### Bulk modulus and Debye temperature in crystals of space group C2/m from calculations

Here, 10 crystals of space group C2/m are listed with their bulk modulus and Debye temperature. Each value was computed with PBEsol in the unnamed plane-wave code.

| crystal | bulk modulus (GPa) | elastic Debye temperature (K) |
|---|---|---|
| In5Ag2 | 54.7 | 93 |
| GeSn2Te4 | 36.2 | 159 |
| BaW2Se6 | 39.8 | 166 |
| TaCu5 | 175.4 | 319 |
| HfZn3Al2Ga | 88.8 | 357 |
| Nb2Mo3 | 241.6 | 417 |
| Ti3TaMn4 | 213.7 | 457 |
| ZrTa4C5 | 321.4 | 613 |
| NbWSi4 | 206.1 | 634 |
| YSc4N5 | 199.6 | 815 |

The table spans values of the Debye temperature from 93 K to 815 K. The top value is found for YSc4N5. The bottom value is found for In5Ag2. Crystals with a higher bulk modulus tend to have a higher Debye temperature as well. This is a general trend and not a strict rule. The trend does not hold for Nb2Mo3 and YSc4N5. Nb2Mo3 has a bulk modulus of 241.6 GPa, while YSc4N5 has 199.6 GPa. However, Nb2Mo3 has a Debye temperature of 417 K, which is lower than the 815 K of YSc4N5.